## Calculated density and band gap of crystals that contain phosphorus

This table gathers calculated values of density and band gap for 8 crystals that contain phosphorus. The calculations used PBEsol+D3(BJ) and were run in VASP. The mean atomic mass is set by the formula, not by the calculations. Calculations with PBEsol+D3(BJ) typically underestimate band gaps compared with measurement.

```
crystal	structure	density (g/cm³)	band gap (eV)	mean atomic mass (u)
AlP	wurtzite	2.408	1.80	29.0
BP	zinc blende	3.067	1.08	20.9
MgGeP2	I-42d	3.073	1.22	39.7
Al3B3SbP2N3	P31m	3.899	0.59	28.3
CdP2	Pna2_1	4.361	1.34	58.1
InBP2	P-4m2	4.559	0.00	46.9
Ga3P2N	P3m1	4.733	0.00	47.5
In3AuP2Te2	P-4m2	6.367	0.00	107.3
```

Among these crystals, In3AuP2Te2 has the highest density (6.367 g/cm³) and AlP the lowest (2.408 g/cm³). As a general tendency, the density is higher in crystals whose mean atomic mass is higher. AlP and BP go against this trend: AlP has the higher mean atomic mass of the two (29.0 u against 20.9 u), yet its density is lower (2.408 g/cm³ against 3.067 g/cm³). What makes AlP less dense than BP, even with heavier atoms, is the volume per atom, 20.0 Å³ compared with 11.3 Å³.